**Table of crystals of two elements with their density, minimum optical phonon frequency and maximum zone-centre phonon frequency without LO shift**

For 12 crystals of two elements, the table gives the density, minimum optical phonon frequency and maximum zone-centre phonon frequency without LO shift that PBE+D3(BJ) calculations in VASP yield. The calculations do not produce the mean atomic mass. It follows from the formula.

```
crystal  structure  density (g/cm³)  mean atomic mass (u)  min. optical phonon at Γ (cm⁻¹)  max. phonon at Γ, no LO shift (cm⁻¹)
Sb2Se3        Pnma             6.06                  96.1                            20.13                                   215
PdBr2         C2/c             5.50                  88.7                            30.10                                   260
GaSe      P6_3/mmc             5.03                  74.3                            20.45                                   304
As2S3         C2/m             3.99                  49.2                            62.32                                   340
GaS            R3m             3.95                  50.9                            71.57                                   359
P2S3          C2/m             2.81                  31.6                            59.17                                   448
NbO2          R-3m             5.88                  41.6                           197.25                                   543
PtO2     CdI2 type            10.61                  75.7                           499.46                                   559
ZnO       P4_2/mnm             5.32                  40.7                            36.93                                   564
SiS2        P2_1/c             2.29                  30.7                            80.36                                   591
CrO3          Ama2             2.85                  25.0                            74.17                                  1050
BN        wurtzite             3.50                  12.4                           473.34                                  1122
```

The minimum optical phonon frequency and the maximum zone-centre phonon frequency without LO shift tend to rise together: a higher minimum optical phonon frequency usually comes with a higher maximum zone-centre phonon frequency without LO shift. The tendency does not hold for GaS and ZnO. Although GaS has a higher minimum optical phonon frequency (71.57 cm⁻¹ against 36.93 cm⁻¹), its maximum zone-centre phonon frequency without LO shift is lower than that of ZnO (359 cm⁻¹ against 564 cm⁻¹). Of all entries, PtO2 has the highest minimum optical phonon frequency, at 499.46 cm⁻¹, and Sb2Se3 the lowest minimum optical phonon frequency, at 20.13 cm⁻¹.